**Crystals of three elements: Fermi velocity and net spin moment per atom**

The table below lists the Fermi velocity and net spin moment per atom of 7 crystals of three elements, all calculated with RPBE in the unnamed plane-wave code. Before these calculations, the crystal structures had been relaxed with PBEsol.

| crystal | mean Fermi velocity (×10⁵ m/s) | net moment per atom (μB) |
|---|---|---|
| Fe2NiRu (P4/mmm) | 2.3 | 1.32 |
| MnNi2Pt (Cmmm) | 3.5 | 1.29 |
| FeNi2Pt (Cmmm) | 2.8 | 1.12 |
| CoNi2Pt (Cmmm) | 2.6 | 0.85 |
| LaMnZn2 (P4/mmm) | 3.8 | 0.82 |
| LaZn2Fe (P4/mmm) | 2.7 | 0.52 |
| LaVZn2 (P4/mmm) | 2.4 | 0.48 |

Knowing the net spin moment per atom of a crystal here says little about its Fermi velocity. Among the 3 crystals that contain lanthanum, the mean net spin moment per atom is 0.61 μB. For all the others it is 1.15 μB.